The table below lists the electron affinity and band gap of 9 films with (110) faces, all calculated with PBEsol+D3(BJ) in SIESTA 5.4.2. Before these calculations, the structures were relaxed with PBEsol.

```
crystal,crystal structure,film,electron affinity (eV),band gap (eV)
Rb2Na3I5(110),–,"11 Å, Rb at the surface",0.5,3.698
SiO2(110),C222_1,4.4 Å,2.8,5.659
Na2HF(110),P4/mmm,9.4 Å,0.4,3.875
SiGeO4(110),I4_1md,8.6 Å,5.4,2.865
Na3Li2I5(110),–,"11 Å, Li at the surface",2.6,3.245
NaI(110),–,"11 Å, Na at the surface",2.0,3.351
MgS(110),rock salt,9.2 Å,3.3,1.364
Na3Ag2I5(110),–,"11 Å, Ag at the surface",4.3,1.851
GeO2(110),rutile,15.7 Å,6.5,1.291
```

- In this set, the band gap was largest for SiO2(110), with 5.659 eV, and smallest for GeO2(110), with 1.291 eV.
- Crystals with a larger electron affinity mostly had a smaller band gap.
- The tendency did not hold for SiO2(110) and Rb2Na3I5(110). Although the electron affinity of SiO2(110) was larger (2.8 eV, compared with 0.5 eV), its band gap came out larger (5.659 eV, compared with 3.698 eV).